Table of Poisson's ratio, transverse speed of sound and elastic constant C12 for crystals with the half-Heusler structure

For 11 crystals with the half-Heusler structure, the Poisson's ratio, transverse speed of sound and elastic constant C12 were calculated with SevenNet-0 in SevenNet 0.13.0 and are given below.

| crystal | Poisson's ratio | transverse speed of sound (km/s) | C12 (GPa) |
|---|---|---|---|
| VNiSi | 0.39 | 2.651 | 149.02 |
| TiPtGe | 0.43 | 1.492 | 130.61 |
| HfNiSn | 0.38 | 1.758 | 99.34 |
| TiNiSn | 0.37 | 2.216 | 91.51 |
| AlCoNi | 0.39 | 2.402 | 125.24 |
| ZrNiSn | 0.38 | 1.985 | 89.70 |
| MgCuBi | 0.37 | 1.485 | 48.83 |
| YNiSb | 0.34 | 2.160 | 61.03 |
| MnNiAs | 0.36 | 1.965 | 73.24 |
| ZrCoAs | 0.38 | 2.253 | 112.73 |
| NiPtSi | 0.43 | 1.586 | 169.37 |

Across the table, elastic constant C12 and Poisson's ratio largely rise together. MnNiAs and MgCuBi do not follow this: MnNiAs has the higher elastic constant C12 (73.24 GPa against 48.83 GPa), but its Poisson's ratio is lower (0.36 against 0.37). In the table, MgCuBi has the lowest elastic constant C12, 48.83 GPa, and NiPtSi the highest, 169.37 GPa.